Computed minimum direct gap and surface energy for films that contain oxygen

The table lists the minimum direct gap and surface energy of 14 films that contain oxygen, all calculated with r2SCAN+D3(BJ) in the unnamed plane-wave code.

```
crystal,crystal structure,film,minimum direct gap (eV),surface energy (J/m²)
SiO2(101),rutile,9.0 Å,4.94,2.511
SnO2(101),rutile,10.8 Å,1.34,1.919
Sr2HfSnO6(100),I4/m,8.5 Å,3.13,1.603
CuScO2(11-20),P6_3/mmc,4.9 Å,2.28,1.502
Zn2SiO4(010),Pbam,14.0 Å,2.61,1.426
KLaHf2O6(100),I-42m,5.7 Å,4.36,1.335
Y2ScAlO6(11-20),P-6m2,3.5 Å,4.15,1.256
LaSO(110),Cmce,5.4 Å,2.51,1.132
LiNbO3(10-11),R-3,13.0 Å,4.13,1.073
Mg2V2O7(110),C2/m,10.1 Å,3.26,0.815
Ag2CO3(001),P2_1/m,14.8 Å,1.24,0.720
RbSrCO3F(11-20),P-6m2,10.5 Å,4.32,0.599
V2O5(100),Pmmn,3.5 Å,2.78,0.593
SrO2(100),Cmcm,12.9 Å,2.98,0.535
```

Of all entries, SiO2(101) shows the highest surface energy (2.511 J/m²), while SrO2(100) shows the lowest (0.535 J/m²). We find no clear connection between the minimum direct gap and the surface energy among these crystals.